The table lists the effective hole masses of 8 crystals that contain potassium, calculated with SCAN in GPAW. The mean atomic mass is not a result of the calculations but follows directly from the formula.

| crystal | structure | hole mass (mₑ) | mean atomic mass (u) |
|---|---|---|---|
| KPbBr3 | cubic perovskite | 0.2 | 97.20 |
| KZnAs | P-6m2 | 0.2 | 59.80 |
| KZnP | P-6m2 | 0.3 | 45.15 |
| KBr | rock salt | 1.4 | 59.50 |
| K3SeF | Pm-3m | 0.9 | 43.05 |
| KZnSb | P-6m2 | 0.1 | 75.41 |
| KPO3 | R3m | 2.9 | 23.61 |
| K3TeF | Pm-3m | 0.8 | 52.78 |

On the whole, a higher mean atomic mass goes with a smaller effective hole mass. KBr and KZnP depart from this pattern. The mean atomic mass is higher for KBr (59.50 u) than for KZnP (45.15 u), yet the effective hole mass of KBr, at 1.4 mₑ, is larger than the 0.3 mₑ found for KZnP.